Using VASP with PBE+U, net spin moment per atom and formation energy were calculated for 16 crystals that contain tin. The table gives the results.

| crystal | structure | net moment per atom (μB) | formation energy (eV/atom) |
|---|---|---|---|
| CsMnSnF7 | Cmcm | 0.00 | -2.95 |
| Sr3VSnO7 | I4mm | 0.00 | -2.83 |
| Ba2MnSn2O7 | P-42_1m | 0.00 | -2.40 |
| V4SnPb5O15 | Cm | 0.00 | -2.05 |
| Ba4Cr3SnO12 | C2/m | 0.10 | -2.54 |
| CaVSnO5 | C2/c | 0.12 | -2.50 |
| CrCo4SnO8 | Imm2 | 0.14 | -1.57 |
| NaNiSnO4 | Pmc2_1 | 0.14 | -1.61 |
| SrCo3Sn4O12 | Im-3 | 0.15 | -1.95 |
| CaNi2SnO6 | Amm2 | 0.20 | -1.56 |
| La3Fe5SnO14 | P321 | 0.22 | -2.47 |
| GdMn4Fe2Sn6 | Cmm2 | 0.51 | -0.11 |
| Na2Cr2SnO6 | C2/m | 0.55 | -2.21 |
| EuGe3Sn2 | Pbcm | 1.18 | -0.10 |
| EuAl2GeSn | Pnma | 1.41 | -0.27 |
| Eu2Ni2Sn | P4/mbm | 2.83 | -0.25 |

Between CsMnSnF7 (-2.95 eV/atom) and EuGe3Sn2 (-0.10 eV/atom) lies the whole spread of formation energy in this table. In general, formation energy and net spin moment per atom go up together here, with a few departures. Compare CrCo4SnO8 with Na2Cr2SnO6. The formation energy of CrCo4SnO8 is -1.57 eV/atom, that of Na2Cr2SnO6 -2.21 eV/atom, and yet the net spin moment per atom of CrCo4SnO8 (0.14 μB) is smaller than that of Na2Cr2SnO6 (0.55 μB). Splitting the table, the 3 crystals that contain europium give a mean formation energy of -0.21 eV/atom, and the remaining ones -2.06 eV/atom.